**Calculated density and volume per atom of crystals of space group P-6m2 that contain oxygen**

For 12 crystals of space group P-6m2 that contain oxygen, the density and volume per atom come from calculations with SevenNet-0 in SevenNet 0.13.0. The table collects them. The calculations do not give the mean atomic mass. It is derived from the formula of each crystal.

\begin{tabular}{lrrr}
\hline
crystal & mean atomic mass (u) & density (g/cm³) & volume per atom (Å³) \\
\hline
Nb2CO & 53 & 7.8 & 11.444 \\
MnGa2PbO6 & 50 & 6.5 & 12.634 \\
BaSrCo2O6 & 44 & 5.6 & 13.085 \\
LaYSc2O6 & 41 & 4.7 & 14.585 \\
KSrCO3F & 29 & 2.9 & 16.683 \\
KCdGeO3F & 42 & 3.9 & 17.812 \\
BaCaO2 & 52 & 4.9 & 17.895 \\
La4N2O3 & 70 & 6.3 & 18.413 \\
SiGeO4 & 27 & 2.4 & 19.141 \\
BaSrO2 & 64 & 5.4 & 19.643 \\
La4Bi2O3 & 114 & 7.1 & 26.648 \\
Y2Te2O & 90 & 5.3 & 27.939 \\
\hline
\end{tabular}

At the top of the range in density is Nb2CO, with 7.8 g/cm³. At the bottom is SiGeO4, with 2.4 g/cm³. The mean atomic mass and the density tend to rise together. A higher mean atomic mass usually comes with a higher density. Y2Te2O and MnGa2PbO6 break the tendency. With 90 u, Y2Te2O has a higher mean atomic mass than MnGa2PbO6, which has 50 u. Yet the density of Y2Te2O, 5.3 g/cm³, is lower than that of MnGa2PbO6, 6.5 g/cm³. The atoms of Y2Te2O are heavier than those of MnGa2PbO6. Still, Y2Te2O has the lower density. The reason is its volume per atom: 27.939 Å³ against 12.634 Å³. Nb2CO and BaCaO2 have nearly the same mean atomic mass, 53 u and 52 u. Their densities differ clearly, with 7.8 g/cm³ against 4.9 g/cm³.